### Results for point defects in crystals that contain magnesium: maximum shift of a host atom, outward shift of the neighbours and defect formation energy

Calculated values of maximum shift of a host atom, outward shift of the neighbours and defect formation energy follow for 8 point defects in crystals that contain magnesium. Method: PBEsol. Program: VASP 6.6.1.

```
crystal	crystal structure	defect	max. shift of a host atom (Å)	mean outward shift of neighbours (Å)	defect formation energy (eV)
MgZnO2	Cm	Zn vacancy, +3% biaxial strain in the (11-20) plane, cell of 31 atoms	0.789	0.427	5.69
Mg3Zn5O8	P3m1	Mg vacancy (site 2 of 3), cell of 47 atoms	0.577	0.286	8.53
MgZn4O5	Imm2	Zn vacancy (site 1 of 2), cell of 29 atoms	0.248	0.211	5.74
MgTiS3	Cm	Mg-on-Ti antisite (site 1 of 2), cell of 30 atoms	0.201	0.104	3.01
Mg2HgTe2Se	I-4m2	Hg-on-Mg antisite, +2.4% biaxial strain in the (001) plane, cell of 30 atoms	0.086	0.068	1.69
Y2Mg	R32	Mg-on-Y antisite (next to 6 Mg and 6 Y), cell of 24 atoms	0.053	-0.018	0.11
Mg2Zn3O5	R3m	O vacancy (site 2 of 5), cell of 29 atoms	0.288	-0.202	3.85
Mg2Zn3CdSe6	P3m1	Mg vacancy (site 1 of 2), cell of 35 atoms	0.228	-0.207	4.83
```

The Zn vacancy in MgZnO2 has the largest maximum shift of a host atom in the table, at 0.789 Å. The Mg-on-Y antisite in Y2Mg has the smallest, at 0.053 Å. In most cases, a higher defect formation energy goes with a larger maximum shift of a host atom. The Mg vacancy in Mg3Zn5O8 and the Zn vacancy in MgZnO2 go against this. The Mg vacancy in Mg3Zn5O8 has the higher defect formation energy (8.53 eV against 5.69 eV), yet its maximum shift of a host atom is smaller: 0.577 Å against 0.789 Å. Each defect is neutral. Its energy counts atoms as exchanged with the pure elements.